### Grüneisen parameter, shear modulus and lattice thermal conductivity at 300 K across crystals of two elements

Here we have 6 crystals of two elements, and the table gives their Grüneisen parameter, shear modulus and lattice thermal conductivity at 300 K as we calculate them with PET-OMAD-S in UPET.

| crystal | structure | Grüneisen parameter at 300 K | shear modulus (GPa) | lattice thermal conductivity at 300 K (W/(m K)) |
|---|---|---|---|---|
| GeO2 | I-42d | 0.0 | 20 | 13.9 |
| InP | P4_2/mnm | 0.4 | 21 | 21.0 |
| AlAs | zinc blende | 0.5 | 37 | 63.8 |
| Si7Ge | Amm2 | 0.3 | 49 | 49.3 |
| FeP2 | Pnnm | 1.1 | 138 | 67.9 |
| BN | zinc blende | 0.8 | 337 | 833.9 |

If we scan the Grüneisen parameter column, FeP2 comes out on top and GeO2 ends up at the bottom. When the Grüneisen parameter goes up, the lattice thermal conductivity at 300 K mostly goes up with it. Take InP and Si7Ge. The Grüneisen parameter of InP is larger, 0.4 against 0.3, but its lattice thermal conductivity at 300 K, 21.0 W/(m K), is lower than that of Si7Ge, 49.3 W/(m K).